Using the unnamed code and PBEsol, the band gap, lattice parameter a and density were calculated for 8 crystals of space group Pc that contain tin, as listed in the table below.

| crystal | band gap (eV) | a (Å) | density (g/cm³) |
|---|---|---|---|
| ZrSnO4 | 3.0 | 5.15 | 6.45 |
| La2ZnCu2Sn | 0.0 | 6.21 | 7.42 |
| Mg2GeSnN4 | 1.8 | 5.33 | 4.78 |
| Si3Ge3Sn2 | 0.0 | 6.76 | 4.59 |
| SnSiO4 | 2.8 | 5.25 | 3.49 |
| GeSnO4 | 2.6 | 5.15 | 4.19 |
| La2ZnAg2Sn | 0.0 | 5.91 | 7.82 |
| La2ZnPd2Sn | 0.0 | 5.95 | 8.19 |

Splitting the table helps here: 3 crystals contain oxygen, with a mean band gap of 2.8 eV, against 0.4 eV for the others. In general, where the band gap is larger, the lattice parameter a is smaller, with some exceptions. It does not hold for SnSiO4 and GeSnO4. Here the crystal with the larger band gap, SnSiO4 (2.8 eV against 2.6 eV), is also the one whose lattice parameter a is larger (5.25 Å against 5.15 Å).